The table covers 11 point defects in crystals that contain germanium. Its columns give the maximum gap near the Fermi level and maximum atomic spin moment, computed with WC in SIESTA. Structural relaxation was done first, with PBEsol, not with the method used for the values here.

| crystal | crystal structure | defect | max. gap near the Fermi level (eV) | max. spin moment of an atom (μB) |
|---|---|---|---|---|
| GeNi2O4 | spinel | H interstitial, cell of 29 atoms | 0.4 | 1.514 |
| Si2GeO6 | C2 | Ge vacancy, cell of 35 atoms | 3.5 | 0.853 |
| Zr2SiGeO8 | I-4 | Zr vacancy (site 2 of 2), cell of 23 atoms | 3.1 | 0.727 |
| Si3Ge3N8 | C2 | Si vacancy (site 1 of 2), cell of 27 atoms | 2.2 | 0.620 |
| Zn2GeSnO6 | R3 | Sn vacancy, cell of 39 atoms | 1.5 | 0.408 |
| Si2GeN4 | Pm | N vacancy (site 1 of 8), cell of 27 atoms | 1.1 | 0.327 |
| MgGeO3 | R-3 | Mg vacancy, cell of 39 atoms | 3.6 | 0.301 |
| GeO2 | P3_221 | 16.7% Bi | 2.2 | 0.285 |
| Si3GeO8 | Immm | Bi-doped, cell of 48 atoms | 1.9 | 0.223 |
| Sr2GeS4 | P2_1/m | Lu-doped, cell of 28 atoms | 1.1 | 0.212 |
| ZnCdGe2O6 | R3 | Zn vacancy, cell of 39 atoms | 2.1 | 0.143 |

There is no clear link between maximum atomic spin moment and maximum gap near the Fermi level in this table. Of all the crystals here, the H interstitial in GeNi2O4 has the largest maximum atomic spin moment: 1.514 μB. At the other end sits the Zn vacancy in ZnCdGe2O6, with 0.143 μB.